We calculated the elastic constant C33, minimum direct gap and density of 9 crystals of three elements with r2SCAN+rVV10, using the unnamed code. The results are summarized in the table.

| crystal | C33 (GPa) | minimum direct gap (eV) | density (g/cm³) |
|---|---|---|---|
| GeSeS (P3m1) | 31.14 | 1.0 | 4.75 |
| Ga2TeSe (P6_3mc) | 32.64 | 0.9 | 5.23 |
| GaInSe2 (P6_3mc) | 34.97 | 0.9 | 5.27 |
| WMoTe4 (P-6m2) | 43.93 | 1.0 | 8.51 |
| W3MoTe8 (P-6m2) | 44.05 | 0.9 | 8.98 |
| W3MoSe8 (P-6m2) | 47.52 | 1.3 | 8.57 |
| WMo3S8 (P-6m2) | 48.59 | 1.6 | 5.57 |
| W3MoS8 (P-6m2) | 48.81 | 1.5 | 6.91 |
| W3MoO8 (P-6m2) | 62.72 | 1.4 | 9.50 |

- The highest elastic constant C33 in the table belongs to W3MoO8, at 62.72 GPa, and the lowest to GeSeS, at 31.14 GPa.
- As a rule, the elastic constant C33 is higher where the minimum direct gap is larger, though the trend is not strict.
- The trend does not hold for GeSeS and W3MoTe8. Although GeSeS has a larger minimum direct gap (1.0 eV versus 0.9 eV), its elastic constant C33 is lower, at 31.14 GPa compared with 44.05 GPa.
- WMo3S8 and W3MoO8 also run against the tendency: WMo3S8 has the larger minimum direct gap (1.6 eV against 1.4 eV), yet its elastic constant C33 is lower (48.59 GPa against 62.72 GPa).
- In the series W3MoO8 62.72 GPa, W3MoS8 48.81 GPa, W3MoSe8 47.52 GPa, W3MoTe8 44.05 GPa, only one element changes, moving down its group, and the elastic constant C33 falls at each step.